Listed here are 12 point defects in crystals that contain silicon with their change in volume per atom and distance to the site's neighbours. All values were calculated with MACE-MPA-0 in MACE.

```
crystal      crystal structure                      defect  change in volume (%)  mean distance to neighbours (Å)
Zr6Co4Si5Ge                 Cm                    8.33% Sc                 -0.07                            3.091
SiSn                      Pmma                    12.5% Sb                  3.90                            2.745
HfTiSi2                 Pmc2_1  Mn-doped, cell of 32 atoms                 -0.06                            2.678
VCo4Ni3Si4                  Pm                      25% Cu                  1.92                            2.592
CoMoSi            half-Heusler  Pt-doped, cell of 24 atoms                  1.91                            2.548
CoNi3Si8                 Pm-3m                    6.25% As                  1.32                            2.391
TiSi2GeO8                 Immm   F-doped, cell of 36 atoms                  0.83                            2.050
Al2SiO5                   Pnnm  Ga-doped, cell of 32 atoms                  1.15                            2.025
Si2N2O                  Cmc2_1  Mo-doped, cell of 60 atoms                  1.62                            1.956
TiSiC2                     R3m                     6.25% N                 -0.48                            1.950
SiGeO4                    Pmmm  Ga-doped, cell of 36 atoms                  0.17                            1.933
MgZnSi2O6                   R3  Ge-doped, cell of 40 atoms                  1.38                            1.911
```

In this set of crystals, the change in volume per atom does not follow the distance to the site's neighbours in any clear way. For Mo-doped Si2N2O and TiSiC2 with 6.25% N, the distance to the site's neighbours is nearly identical (1.956 Å, 1.950 Å), while the change in volume per atom is 1.62 % and -0.48 % respectively.